Maximum atomic spin moment and degree of spin polarisation near the Fermi level for a set of crystals that contain lanthanum

Calculated maximum atomic spin moment and degree of spin polarisation near the Fermi level are given for 9 crystals that contain lanthanum, using WC as implemented in FLEUR. Before the present calculations, each structure was relaxed with PBE. Unlike the other columns, the mean atomic mass comes from the formula alone.

```json
[
  {"crystal": "LaRu3Sn2", "structure": "P6/mmm", "max. spin moment of an atom (μB)": 0.28, "degree of spin polarisation (%)": 13, "mean atomic mass (u)": 113.3},
  {"crystal": "La2AlCo2As", "structure": "P4mm", "max. spin moment of an atom (μB)": 0.57, "degree of spin polarisation (%)": 23, "mean atomic mass (u)": 82.9},
  {"crystal": "LaV2AgO6", "structure": "P4/mmm", "max. spin moment of an atom (μB)": 0.68, "degree of spin polarisation (%)": 38, "mean atomic mass (u)": 44.5},
  {"crystal": "Ba2LaIrO6", "structure": "Fm-3m", "max. spin moment of an atom (μB)": 0.98, "degree of spin polarisation (%)": 75, "mean atomic mass (u)": 70.2},
  {"crystal": "LaMn2Si2", "structure": "I4/mmm", "max. spin moment of an atom (μB)": 1.89, "degree of spin polarisation (%)": 11, "mean atomic mass (u)": 61.0},
  {"crystal": "LaFe3Sn2", "structure": "P6/mmm", "max. spin moment of an atom (μB)": 2.34, "degree of spin polarisation (%)": 21, "mean atomic mass (u)": 90.6},
  {"crystal": "LaFeTe3", "structure": "cubic perovskite", "max. spin moment of an atom (μB)": 2.39, "degree of spin polarisation (%)": 65, "mean atomic mass (u)": 115.5},
  {"crystal": "LaFeO3", "structure": "cubic perovskite", "max. spin moment of an atom (μB)": 2.51, "degree of spin polarisation (%)": 58, "mean atomic mass (u)": 48.6},
  {"crystal": "La3MnBr3", "structure": "Pm-3m", "max. spin moment of an atom (μB)": 2.76, "degree of spin polarisation (%)": 4, "mean atomic mass (u)": 101.6}
]
```

Among all entries, Ba2LaIrO6 has the highest degree of spin polarisation near the Fermi level at 75 %, while La3MnBr3 has the lowest at 4 %. Across these crystals, mean atomic mass does not follow degree of spin polarisation near the Fermi level in any evident way. A mean degree of spin polarisation near the Fermi level of 57 % is found for the 3 crystals that contain oxygen. The remaining crystals average 23 %.